**Vanadium-doped crystals that contain sulfur: maximum gap near the Fermi level, change in volume per atom and distance to the site's neighbours**

Here we have 7 vanadium-doped crystals that contain sulfur, and for each one the maximum gap near the Fermi level, change in volume per atom and distance to the site's neighbours were calculated with PBE+D3(BJ), using the unnamed plane-wave code.

```
crystal    crystal structure                                                             defect  max. gap near the Fermi level (eV)  change in volume (%)  mean distance to neighbours (Å)
W3MoS8                  Imm2                                          V-doped, cell of 24 atoms                                0.72                 −1.17                           2.3469
W2Mo2SeS7                 Cm                                          V-doped, cell of 24 atoms                                0.58                 −1.22                           2.3547
W2SeS3                  P3m1  V-doped, +1% biaxial strain in the (0001) plane, cell of 24 atoms                                0.63                 −1.28                           2.3674
WMo3Se3S5                 Pm                                          V-doped, cell of 24 atoms                                0.57                 −0.98                           2.3769
W4Te3S5                   Cm                                          V-doped, cell of 24 atoms                                0.51                 −0.94                           2.4216
W2Se3S                  P3m1                                          V-doped, cell of 24 atoms                                0.63                 −0.83                           2.4244
MoSeS                     Cm                                          V-doped, cell of 24 atoms                                0.48                 −0.84                           2.4259
```

Of all the crystals here, the change in volume per atom is largest for V-doped W2Se3S (−0.83 %) and smallest for V-doped W2SeS3 (−1.28 %). The distance to the site's neighbours and the change in volume per atom go the same way on the whole, in that the larger the one, the larger the other, as a rule rather than without fail. An exception is V-doped W2SeS3: its distance to the site's neighbours is larger than that of V-doped W3MoS8 (2.3674 Å against 2.3469 Å), yet its change in volume per atom is smaller (−1.28 % against −1.17 %).